Crystals of space group Pmmm compared by bulk modulus and Young's modulus

For 13 crystals of space group Pmmm, the table gives bulk modulus and Young's modulus. The values come from MACE-MPA-0 calculations that I run in MACE 0.3.16.

```
crystal,bulk modulus (GPa),Young's modulus (GPa)
ScTaB4,258.54,503.5
ScNbB4,244.09,473.3
ScVB4,227.67,454.6
Ta3W5,321.67,307.4
ZrHfGe2O8,189.38,240.4
HfWSn2O8,186.01,200.7
HfVIrWO8,195.01,187.5
MnFe4Pd2Pt,154.37,180.9
Nb3WO8,201.43,176.8
CdCoO2,133.26,139.7
Al7Cu4Ru,105.90,132.5
Ti2SiGe,113.98,97.5
Cd4Se3S,60.08,71.4
```

The Young's modulus and the bulk modulus mostly go together. A higher Young's modulus usually comes with a higher bulk modulus. Compare HfWSn2O8 with Nb3WO8. The Young's modulus is 200.7 GPa for HfWSn2O8 and 176.8 GPa for Nb3WO8. The bulk modulus is 186.01 GPa and 201.43 GPa. So HfWSn2O8 has the higher Young's modulus and yet the lower bulk modulus.